This entry collects calculated values of the formation energy and volume per atom for 7 crystals that contain sulfur. All calculations were carried out in VASP at the rev-vdW-DF2 level.

| crystal | formation energy (eV/atom) | volume per atom (Å³) |
|---|---|---|
| ZrHfS4 (P3m1) | -1.71 | 22.49 |
| ZrPbSeS2 (Pm) | -1.11 | 25.67 |
| W3MoS8 (P-6m2) | -0.99 | 17.90 |
| Ti2Te3S (P3m1) | -0.78 | 25.20 |
| Mo4Te2SeS5 (Cm) | -0.78 | 20.23 |
| TaSnS4 (P-6m2) | -0.67 | 20.84 |
| Re4Te6SeS (P3m1) | 0.13 | 23.86 |

Among the crystals listed, ZrPbSeS2 has the largest volume per atom, at 25.67 Å³, and W3MoS8 the smallest, at 17.90 Å³. Within this table, the formation energy and the volume per atom show no clear relation to each other.